Films that contain aluminium: electron affinity, ionisation energy and band gap

The table below lists the electron affinity, ionisation energy and band gap of 8 films that contain aluminium. All values were calculated with LDA in GPAW.

```
crystal           crystal structure    film  electron affinity (eV)  ionisation energy (eV)  band gap (eV)
ScAlN2(11-20)                 P-6m2   3.5 Å                     2.8                    3.95           1.20
AlIn2Sb3(11-20)                P3m1   9.0 Å                     4.2                    4.87           0.69
NaAlSeS(11-20)                  R3m   9.0 Å                     3.2                    5.00           1.79
InAlSb2(11-20)                  R3m   4.4 Å                     4.0                    5.17           1.20
AlGaInAs3(11-20)               P3m1   4.1 Å                     3.9                    5.53           1.60
Al3As2P(100)                  I-4m2   9.9 Å                     4.8                    5.59           0.74
Al2GaAsP2(11-20)               P3m1   7.8 Å                     4.5                    5.67           1.15
AlP(10-10)                 wurtzite  10.0 Å                     4.1                    5.84           1.71
```

Among these crystals, the band gap is largest for NaAlSeS(11-20), where it reaches 1.79 eV. It is smallest for AlIn2Sb3(11-20), at 0.69 eV. There is a tendency in the table: where the electron affinity is larger, the band gap is usually smaller. It is a tendency, not a strict law, so some crystals may not follow it. We can see an exception when we compare AlP(10-10) with ScAlN2(11-20). AlP(10-10) has the larger electron affinity (4.1 eV against 2.8 eV), and yet its band gap of 1.71 eV is larger than the 1.20 eV of ScAlN2(11-20).